**Data brief: transverse speed of sound, formation energy, shear modulus and longitudinal speed of sound of crystals of space group P3**

Using PET-MAD-S 1.6 in UPET, the transverse speed of sound, formation energy, shear modulus and longitudinal speed of sound were calculated for 8 crystals of space group P3, and the results are tabulated below.

```
crystal        transverse speed of sound (km/s)  formation energy (eV/atom)  shear modulus (GPa)  longitudinal speed of sound (km/s)
Zr2HfW3N6                                   3.6                       -1.08               155.80                                 6.5
Si6GeSn3C2                                  3.6                        0.23                59.21                                 6.2
Ta3Nb3CN2                                   2.9                       -0.94               101.94                                 5.6
Al2Ga3InAsN5                                4.0                       -0.69                86.28                                 7.0
Y6AlGaCd2S14                                2.8                       -1.85                34.11                                 4.9
Ta3Nb3C2N                                   2.9                       -0.79                99.65                                 5.6
CsRbNa2Be2F8                                1.8                       -3.27                 9.84                                 3.7
Na3Sc3Ag6AsP5                               2.6                       -0.64                35.57                                 4.6
```

Where the longitudinal speed of sound is higher, the shear modulus is mostly higher too. Al2Ga3InAsN5 and Ta3Nb3CN2 run against this: Al2Ga3InAsN5 has the higher longitudinal speed of sound (7.0 km/s against 5.6 km/s), yet its shear modulus is lower, 86.28 GPa against 101.94 GPa.